For 7 crystals that contain potassium, the band gap on the k-point mesh and net spin moment per atom were calculated with r2SCAN, using VASP 6.6.1, and are collected in the table below. Before these calculations, the structures had been relaxed with PBE+U. Gaps under 0.1 eV are given as zero. The mean atomic mass is not a result of the calculations. It follows directly from the chemical formula.

```
crystal               mean atomic mass (u)  gap on the k-point mesh (eV)  net moment per atom (μB)
K2La2Mn3O10 (I4/mmm)                  40.0                          0.00                      0.53
K2Co2Si2O7 (P-31m)                    28.0                          0.13                      0.46
KCo2F5 (Imma)                         31.5                          0.50                      0.00
K2Ni6O7 (P4_2/mnm)                    36.2                          1.21                      0.00
K2TlFeF6 (Fm-3m)                      45.2                          1.88                      0.00
K4ZnNi3F12 (Im-3m)                    31.3                          2.77                      0.10
Rb2KFeF6 (Fm-3m)                      38.0                          2.83                      0.50
```

No clear connection between the net spin moment per atom and the band gap on the k-point mesh can be read from this table.